The table below lists the density and formation energy of 12 crystals of space group Amm2, calculated with LDA in the unnamed code.

| crystal | density (g/cm³) | formation energy (eV/atom) |
|---|---|---|
| ScV2CoH6 | 5.00 | -0.35 |
| NaTaO3 | 6.96 | -2.92 |
| TiNbAl4 | 4.50 | -0.41 |
| Ta3Nb2N5 | 12.69 | -1.54 |
| La2I3Br3 | 5.81 | -2.14 |
| CaMgCo4O8 | 5.90 | -1.80 |
| Fe3OsB8 | 7.93 | -0.33 |
| Rh3OsB8 | 9.12 | -0.15 |
| Ta3V2N5 | 12.37 | -1.50 |
| Ba2Ge5Sn | 6.25 | -0.44 |
| V6BC3 | 6.60 | -0.57 |
| TaNb2PbO6 | 8.98 | -2.27 |

Rh3OsB8 shows the highest formation energy in the table (-0.15 eV/atom), while the lowest belongs to NaTaO3 (-2.92 eV/atom). For the crystals listed, the density and the formation energy appear to be unrelated in any clear way. Although their densities are close (9.12 g/cm³ for Rh3OsB8, 8.98 g/cm³ for TaNb2PbO6), the formation energies of Rh3OsB8 and TaNb2PbO6 differ clearly: -0.15 eV/atom against -2.27 eV/atom. Averaged over the 3 crystals that contain oxygen, the formation energy is -2.33 eV/atom, compared with -0.83 eV/atom for the rest. It is common for LDA to underestimate volumes slightly, which leads to densities that are slightly too high.